VASP 6.6.1 was used to calculate the minimum direct gaps of 14 crystals that contain sodium with HSEsol, and the results were entered in the table. Before these calculations, all structures had been relaxed using PBEsol. The mean atomic mass was not a calculated result. It followed directly from the chemical formula.

| crystal | structure | minimum direct gap (eV) | mean atomic mass (u) |
|---|---|---|---|
| CsNaPb2Br6 | P4/mmm | 2.16 | 105.0 |
| Na3Bi | P6_3/mmc | 0.22 | 69.5 |
| NaFeSe2 | P4_12_12 | 1.79 | 59.2 |
| Na3Sb | P6_3/mmc | 1.04 | 47.7 |
| Na6BiP | P-6m2 | 0.33 | 47.2 |
| NaTi2BiO6 | R3 | 3.97 | 42.4 |
| NaYSO | Pmm2 | 2.95 | 40.0 |
| Na3As | Fm-3m | 0.82 | 36.0 |
| NaLaTi2O6 | Amm2 | 3.64 | 35.4 |
| Na2ScInF6 | Fm-3m | 3.27 | 32.0 |
| NaInSi2O6 | C2/c | 5.56 | 29.0 |
| Na2Si2O5 | I4_1/a | 5.79 | 20.2 |
| NaHO | R3m | 5.17 | 13.3 |
| NaLiH4N2 | Fdd2 | 3.59 | 7.7 |

The crystals with the higher mean atomic mass generally had the smaller minimum direct gap. An exception was CsNaPb2Br6: its mean atomic mass of 105.0 u was higher than the 47.2 u of Na6BiP, yet its minimum direct gap, 2.16 eV, was larger than that of Na6BiP, 0.33 eV.